### Density of states near the Fermi level and mean nearest-neighbour distance of crystals of space group P4/mmm

The table lists density of states near the Fermi level and mean nearest-neighbour distance for 10 crystals of space group P4/mmm, calculated with PBE in VASP.

| crystal | DOS within 0.2 eV of the Fermi level (states/eV per atom) | mean nearest-neighbour distance (Å) |
|---|---|---|
| Ti2ZnNi | 1.303 | 2.64 |
| Cr6PdRuN2 | 1.068 | 2.07 |
| MnCo3 | 1.017 | 2.46 |
| TiAl2W | 0.691 | 2.76 |
| Mg2Mn2N | 0.605 | 2.17 |
| AlIn3 | 0.481 | 3.17 |
| HgSnTeSe | 0.399 | 3.00 |
| Ta3NbC4 | 0.336 | 2.23 |
| MgGa6Pd | 0.308 | 2.64 |
| ZrHfCN | 0.238 | 2.31 |

In this set of crystals, mean nearest-neighbour distance shows no clear dependence on density of states near the Fermi level. The highest density of states near the Fermi level in the table belongs to Ti2ZnNi (1.303 states/eV per atom), the lowest to ZrHfCN (0.238 states/eV per atom).